Crystals of space group Pna2_1: band gap, effective hole mass and volume per atom

The band gap, effective hole mass and volume per atom given here for 10 crystals of space group Pna2_1 are calculated values, obtained with r2SCAN in the unnamed plane-wave code.

| crystal | band gap (eV) | hole mass (mₑ) | volume per atom (Å³) |
|---|---|---|---|
| BeSiN2 | 5.8 | 0.818 | 8.335 |
| MgSiN2 | 4.8 | 1.411 | 10.599 |
| Sc2O3 | 4.7 | 2.489 | 12.321 |
| ZnSiN2 | 3.9 | 1.176 | 10.274 |
| ScAlN2 | 3.4 | 1.741 | 12.122 |
| MgGeN2 | 3.3 | 0.599 | 11.737 |
| MnSiN2 | 2.5 | 1.361 | 10.700 |
| MgGeP2 | 1.7 | 0.381 | 22.140 |
| MgGeSb2 | 0.7 | 0.164 | 31.506 |
| ZnHgSe2 | 0.5 | 0.152 | 25.868 |

In most cases, the volume per atom is smaller where the band gap is larger. One departure is seen for Sc2O3, whose band gap of 4.7 eV is larger than the 2.5 eV of MnSiN2, while its volume per atom of 12.321 Å³ is larger than the 10.700 Å³ of MnSiN2.